Change in volume per atom and distance to the site's neighbours across point defects in crystals that contain germanium

The table below lists 18 point defects in crystals that contain germanium with their change in volume per atom and distance to the site's neighbours, all of them calculated with PBE in CP2K 2026.2.

\begin{tabular}{lrrrr}
\hline
crystal & crystal structure & defect & change in volume (\%) & mean distance to neighbours (Å) \\
\hline
SiGe2 & P3m1 & 25\% As, +4.5\% biaxial strain in the (0001) plane & -1.697 & 2.49 \\
SiGe3 & Cm & Ga-doped, cell of 24 atoms & 0.123 & 2.44 \\
Ge3N4 & I-43d & C-doped, cell of 28 atoms & 1.066 & 1.92 \\
Pt2Ir2Si3Ge & Pm & 8.33\% As & 0.786 & 2.65 \\
HfTiGe2 & Amm2 & 25\% Zr & 0.176 & 3.02 \\
Si3Ge & Cmcm & 8.33\% P & -0.728 & 2.41 \\
SiGe2C & P-4m2 & Ga-doped, cell of 32 atoms & 0.346 & 2.38 \\
Si2Ge3Pb & Cm & 25\% Al & 1.060 & 2.51 \\
Ge5C3 & Cm & 11.1\% As & 6.122 & 2.05 \\
Hf2GeO6 & C222 & 4.17\% N & 0.577 & 2.02 \\
Si2Ge & P-3m1 & Ga-doped, −1.2\% biaxial strain in the (0001) plane, cell of 54 atoms & 0.491 & 2.39 \\
Si3Ge5 & P3m1 & 5\% Ga & 0.002 & 2.44 \\
GeS & R3m & 25\% Sb, −3\% biaxial strain in the (0001) plane & 12.605 & 2.75 \\
Si3Ge4Sn & Pmm2 & 8.33\% In & 1.979 & 2.61 \\
SiGe15 & Pm & 3.33\% P & -0.087 & 2.48 \\
Hf3Ge2 & P4/mbm & Sn-doped, cell of 30 atoms & 1.608 & 2.89 \\
Si4Ge3C & Amm2 & P-doped, cell of 32 atoms & 3.202 & 2.51 \\
Si5Ge & P3m1 & Al-doped, cell of 36 atoms & 0.348 & 2.43 \\
\hline
\end{tabular}

GeS with 25% Sb comes out with the largest change in volume per atom in the table, 12.605 %, while SiGe2 with 25% As has the smallest, -1.697 %. If you try to line up the changes in volume per atom against the distances to the site's neighbours, no clear pattern comes out for these crystals. Of the crystals here, 12 contain silicon. Their mean change in volume per atom is 0.485 %, against 3.692 % for the others. C-doped Ge3N4 and Si2Ge3Pb with 25% Al have nearly the same change in volume per atom, 1.066 % and 1.060 %, yet their distances to the site's neighbours are clearly apart, at 1.92 Å and 2.51 Å.